Listed here are 11 sheets that contain iodine with their band gap, electron affinity, ionisation energy and mean nearest-neighbour distance, each obtained from a PBE calculation in Quantum ESPRESSO 7.5.

| crystal | band gap (eV) | electron affinity (eV) | ionisation energy (eV) | mean nearest-neighbour distance (Å) |
|---|---|---|---|---|
| MgI2 | 3.650 | 2.822 | 6.472 | 2.9490 |
| BiI3 | 2.582 | 4.024 | 6.606 | 3.1204 |
| PbI2 | 2.521 | 3.948 | 6.468 | 3.2742 |
| Mg3CdI8 | 2.428 | 3.992 | 6.419 | 2.9609 |
| MgCd3I8 | 2.395 | 4.013 | 6.408 | 2.9911 |
| BiSbI6 | 2.314 | 4.027 | 6.341 | 3.0684 |
| MgCdI4 | 2.294 | 4.080 | 6.374 | 2.9711 |
| CuI | 2.080 | 2.680 | 4.760 | 2.6711 |
| HgI2 | 1.801 | 4.434 | 6.236 | 2.8596 |
| LiAlI4 | 1.677 | 4.301 | 5.978 | 2.7944 |
| NiI2 | 0.341 | 4.896 | 5.237 | 2.7416 |

As a rule, a larger band gap goes along with a smaller electron affinity in this table. The trend does not hold for BiI3 and CuI. Although BiI3 has the larger band gap (2.582 eV against 2.080 eV), its electron affinity is larger: 4.024 eV against 2.680 eV. For electron affinity, the range runs from 2.680 eV for CuI up to 4.896 eV for NiI2.